Listed below are 8 crystals of space group P2_1/c that contain sulfur with their density, volume per atom and lattice parameter c, as obtained from LDA calculations in VASP 6.6.1. The mean atomic mass follows directly from the formula of each crystal and is not a result of the calculations.

<table>
<tr><th>crystal</th><th>density (g/cm³)</th><th>mean atomic mass (u)</th><th>volume per atom (Å³)</th><th>c (Å)</th></tr>
<tr><td>TaSN</td><td>9.611</td><td>75.67</td><td>13.075</td><td>5.44</td></tr>
<tr><td>HfS2</td><td>7.086</td><td>80.87</td><td>18.950</td><td>6.20</td></tr>
<tr><td>PbSnS2</td><td>6.803</td><td>97.51</td><td>23.800</td><td>5.81</td></tr>
<tr><td>FeAsS</td><td>6.604</td><td>54.28</td><td>13.648</td><td>5.65</td></tr>
<tr><td>BaSnS2</td><td>4.865</td><td>80.04</td><td>27.320</td><td>6.16</td></tr>
<tr><td>SrSnS2</td><td>4.571</td><td>67.61</td><td>24.561</td><td>5.87</td></tr>
<tr><td>ZrS2</td><td>4.418</td><td>51.78</td><td>19.460</td><td>6.25</td></tr>
<tr><td>SiS2O6</td><td>2.966</td><td>20.91</td><td>11.708</td><td>8.35</td></tr>
</table>

The largest lattice parameter c in the table belongs to SiS2O6 (8.35 Å), the smallest lattice parameter c to TaSN (5.44 Å). Where the density is higher, the lattice parameter c is mostly smaller. The tendency does not hold in every case. Compare HfS2 and FeAsS: the former has the higher density (7.086 g/cm³ against 6.604 g/cm³), but its lattice parameter c is larger (6.20 Å against 5.65 Å).